Calculations with PET-OMAD-S in UPET gave the density and mean nearest-neighbour distance shown here. The table contains 15 crystals that contain sulfur. The mean atomic mass follows directly from the formula of each crystal.

| crystal | structure | density (g/cm³) | mean atomic mass (u) | mean nearest-neighbour distance (Å) |
|---|---|---|---|---|
| Pt3PbS4 | Pmmm | 9.1 | 115.1 | 2.37 |
| Hf2SiGeS2 | P-4m2 | 8.7 | 87.0 | 2.60 |
| Pb4Se3S | P4/mmm | 8.2 | 137.2 | 3.00 |
| Pb6TeSe2S3 | P4/mmm | 8.0 | 135.4 | 3.00 |
| BiS | rock salt | 8.0 | 120.5 | 2.93 |
| TaNbW2S8 | Cmmm | 6.6 | 74.8 | 2.37 |
| CdSn3Se2S2 | R-3m | 6.0 | 86.3 | 2.86 |
| Cd2HgS3 | Imm2 | 5.8 | 86.9 | 2.53 |
| Mg2CdHg3S6 | Cm | 5.5 | 79.6 | 2.48 |
| WSb2S6 | Aea2 | 5.0 | 68.9 | 2.35 |
| ZnCd3S4 | P-4m2 | 4.7 | 66.4 | 2.45 |
| MgIn4CdS8 | F-43m | 4.5 | 60.9 | 2.53 |
| ZrS2 | Pa-3 | 4.2 | 51.8 | 2.57 |
| AlInS3 | R3c | 4.1 | 47.6 | 2.42 |
| KNaY4Cu2S8 | Amm2 | 3.9 | 50.1 | 2.54 |

The density ranges from 3.9 g/cm³ for KNaY4Cu2S8 to 9.1 g/cm³ for Pt3PbS4. A higher density tends to go with a higher mean atomic mass. The rule does not hold for every pair. Hf2SiGeS2 and Pb6TeSe2S3 form an exception. The density of Hf2SiGeS2 is 8.7 g/cm³, against 8.0 g/cm³ for Pb6TeSe2S3. The mean atomic mass of Hf2SiGeS2 is 87.0 u, which is lower than the 135.4 u of Pb6TeSe2S3. Heavier atoms would raise the density of Pb6TeSe2S3. A larger volume per atom lowers it again. The volume per atom is 28.098 Å³ for Pb6TeSe2S3 and 16.549 Å³ for Hf2SiGeS2. The volume wins, and Pb6TeSe2S3 is the less dense of the two. Another exception is the pair of Pt3PbS4 and Pb4Se3S. Pt3PbS4 has the higher density, with 9.1 g/cm³ against 8.2 g/cm³. Yet the mean atomic mass of Pt3PbS4 is lower, with 115.1 u against 137.2 u. Pb4Se3S is less dense than Pt3PbS4. Its atoms are heavier. Each atom of Pb4Se3S occupies 27.779 Å³, each atom of Pt3PbS4 only 20.953 Å³. That difference in volume explains the density fully. Among the crystals, 3 contain lead. Their mean density is 8.4 g/cm³, against 5.6 g/cm³ for the rest.